For 12 films with (010) faces, the minimum direct gap, electron affinity and ionisation energy were calculated with LDA using GPAW. The results are collected in the following table. The atomic positions and cell parameters were fixed at the result of a preceding relaxation with PBEsol.

\begin{tabular}{lrrrrr}
\hline
crystal & crystal structure & film & minimum direct gap (eV) & electron affinity (eV) & ionisation energy (eV) \\
\hline
GeSnO4(010) & Cmmm & 9.8 Å & 0.929 & 6.6 & 7.5 \\
KClO3(010) & – & 8 Å, O at the surface & 4.946 & 2.0 & 6.9 \\
Li4BrCl3(010) & C2/m & 9.1 Å & 4.582 & 2.0 & 6.6 \\
ZnBeTeS(010) & Cm & 3.9 Å & 3.377 & 2.8 & 6.0 \\
SrSnS3(010) & Pnma & 7.7 Å & 0.947 & 4.8 & 5.7 \\
ZrTiPb2O6(010) & Amm2 & 4.0 Å & 1.132 & 4.1 & 5.2 \\
Sb4Te3Se3(010) & C2/m & 4.1 Å & 1.293 & 3.7 & 5.0 \\
MgSnO2(010) & P2\_1/m & 7.0 Å & 1.695 & 3.2 & 4.9 \\
InI(010) & Cmcm & 6.2 Å & 2.064 & 2.9 & 4.9 \\
AgBiO2(010) & C2/m & 8.8 Å & 1.108 & 3.8 & 4.9 \\
Bi2Sb2Te3Se3(010) & C2/m & 8.4 Å & 0.651 & 4.1 & 4.8 \\
In2SbAs(010) & Cm & 13.4 Å & 0.502 & 4.2 & 4.7 \\
\hline
\end{tabular}

Dividing the table into the 3 crystals that contain tin and the remainder gives mean electron affinities of 4.9 eV and 3.3 eV, respectively. A larger minimum direct gap mostly goes together with a smaller electron affinity in this table. One departure from the trend concerns GeSnO4(010) and In2SbAs(010). With a minimum direct gap of 0.929 eV, GeSnO4(010) lies above In2SbAs(010) at 0.502 eV, but its electron affinity, 6.6 eV, is larger than that of In2SbAs(010), 4.2 eV.